**Crystals of space group I4/m: effective hole mass and formation energy**

Using GPAW and PBE, we calculated the effective hole mass and formation energy of 9 crystals of space group I4/m, and the table that follows lists them for each crystal.

```
crystal     hole mass (mₑ)  formation energy (eV/atom)
Cs2GePbBr6            0.15                      -1.311
Sc4InN5               0.44                      -1.438
ZrSnPb2O6             0.88                      -1.936
HfSnPb2O6             1.00                      -1.940
Ca2VBiO6              0.30                      -2.179
PbTiO3                1.20                      -2.296
HfPbO3                1.22                      -2.448
ZrHfPb2O6             0.79                      -2.479
Sr2ZrHfO6             2.27                      -3.308
```

The formation energy is highest for Cs2GePbBr6, at -1.311 eV/atom, and lowest for Sr2ZrHfO6, at -3.308 eV/atom. There is a general tendency in the table for the formation energy to decrease as the effective hole mass increases. You can see an exception in ZrSnPb2O6 and Ca2VBiO6: ZrSnPb2O6 has the larger effective hole mass of the two, 0.88 mₑ compared with 0.30 mₑ, and still its formation energy (-1.936 eV/atom) is higher than that of Ca2VBiO6 (-2.179 eV/atom). Calculations of this kind do not show whether all of these crystals can actually be made, and some of them exist only on paper.